**The elastic constant C11, Young's modulus, electron mean free path at 300 K and formation energy of crystals that contain cobalt**

The table below collects the elastic constant C11, Young's modulus, electron mean free path at 300 K and formation energy of 14 crystals that contain cobalt, all of them calculated with PBEsol in the unnamed plane-wave code.

\begin{tabular}{lrrrrr}
\hline
crystal & structure & C11 (GPa) & Young's modulus (GPa) & electron mean free path at 300 K (nm) & formation energy (eV/atom) \\
\hline
CoAuSn4 & P4/mmm & 125.0 & 68.00 & 8.96 & -0.13 \\
CoAuSn2 & P-3m1 & 168.6 & 127.17 & 10.17 & -0.18 \\
Al3Co2Ag & P4/mmm & 262.9 & 176.70 & 15.79 & -0.44 \\
AlGa2Co2 & P-3m1 & 256.0 & 197.57 & 5.41 & -0.35 \\
NbGaCo2 & P4/mmm & 319.2 & 238.77 & 7.10 & -0.26 \\
TaAlCoNi & P4mm & 308.3 & 250.79 & 6.41 & -0.44 \\
Al3CoNiRu & P3m1 & 345.9 & 254.62 & 23.46 & -0.65 \\
NbAl5Co4 & P4/mmm & 310.0 & 277.09 & 21.68 & -0.56 \\
Ta2Al3Co & R-3m & 332.1 & 293.45 & 3.77 & -0.40 \\
TaCo2Cu & P4/mmm & 368.1 & 306.40 & 39.83 & -0.17 \\
NbCo2Ru & P4/mmm & 388.9 & 351.32 & 5.54 & -0.17 \\
NbCo2Rh & P4/mmm & 416.6 & 378.71 & 10.08 & -0.30 \\
TaCo3 & Cu3Au type & 415.4 & 383.49 & 9.83 & -0.28 \\
Co2RuMo & P4/mmm & 458.4 & 426.53 & 8.68 & -0.02 \\
\hline
\end{tabular}

Among these crystals the electron mean free path at 300 K is longest for TaCo2Cu, at 39.83 nm, and shortest for Ta2Al3Co, at 3.77 nm. As far as this set of crystals is concerned, the formation energy gives no clear indication of the electron mean free path at 300 K.